Crystals that contain arsenic: calculated band gaps

The following values of band gaps for 17 crystals that contain arsenic are calculated, not measured. The calculations used LAK as implemented in VASP. The geometries come from an earlier relaxation with PBEsol. The mean atomic mass given for each crystal follows from its formula alone. Calculations of this kind do not show whether all of these crystals can be made, and some exist only on paper.

```json
[
  {"crystal": "SrZn2As2", "structure": "P-3m1", "band gap (eV)": 1.1, "mean atomic mass (u)": 73.64},
  {"crystal": "Li2TaAsO6", "structure": "R3", "band gap (eV)": 3.6, "mean atomic mass (u)": 36.57},
  {"crystal": "Ga2In3AsP4", "structure": "Imm2", "band gap (eV)": 1.5, "mean atomic mass (u)": 68.27},
  {"crystal": "VPb2AsO6", "structure": "Pmm2", "band gap (eV)": 0.0, "mean atomic mass (u)": 63.63},
  {"crystal": "Al2AsP", "structure": "Pm", "band gap (eV)": 2.0, "mean atomic mass (u)": 39.96},
  {"crystal": "Al2InSbAs2", "structure": "Imm2", "band gap (eV)": 1.2, "mean atomic mass (u)": 73.40},
  {"crystal": "Al3SbAs2", "structure": "Imm2", "band gap (eV)": 1.6, "mean atomic mass (u)": 58.76},
  {"crystal": "Ga3As2P", "structure": "P6_3mc", "band gap (eV)": 1.5, "mean atomic mass (u)": 65.00},
  {"crystal": "TaAsP", "structure": "Cm", "band gap (eV)": 0.0, "mean atomic mass (u)": 95.62},
  {"crystal": "In4AsN3", "structure": "Cm", "band gap (eV)": 0.0, "mean atomic mass (u)": 72.03},
  {"crystal": "Mo2As3P", "structure": "Cm", "band gap (eV)": 0.0, "mean atomic mass (u)": 74.61},
  {"crystal": "Al2AsP", "structure": "Cm", "band gap (eV)": 2.2, "mean atomic mass (u)": 39.96},
  {"crystal": "Al3BAs4", "structure": "Amm2", "band gap (eV)": 1.0, "mean atomic mass (u)": 48.93},
  {"crystal": "Al6BiSbAs4", "structure": "C222", "band gap (eV)": 1.5, "mean atomic mass (u)": 66.03},
  {"crystal": "Mg6As3P", "structure": "R-3m", "band gap (eV)": 1.4, "mean atomic mass (u)": 40.16},
  {"crystal": "CrAs4H12ICl2", "structure": "C2/m", "band gap (eV)": 1.9, "mean atomic mass (u)": 28.08},
  {"crystal": "V2AsP", "structure": "Amm2", "band gap (eV)": 0.0, "mean atomic mass (u)": 51.95}
]
```

Where the band gap is larger, the mean atomic mass is usually lower, although the relation is not strict. The tendency does not hold for Ga2In3AsP4 and Al3BAs4. Although Ga2In3AsP4 has a larger band gap (1.5 eV, against 1.0 eV for Al3BAs4), its mean atomic mass of 68.27 u is higher than the 48.93 u of Al3BAs4.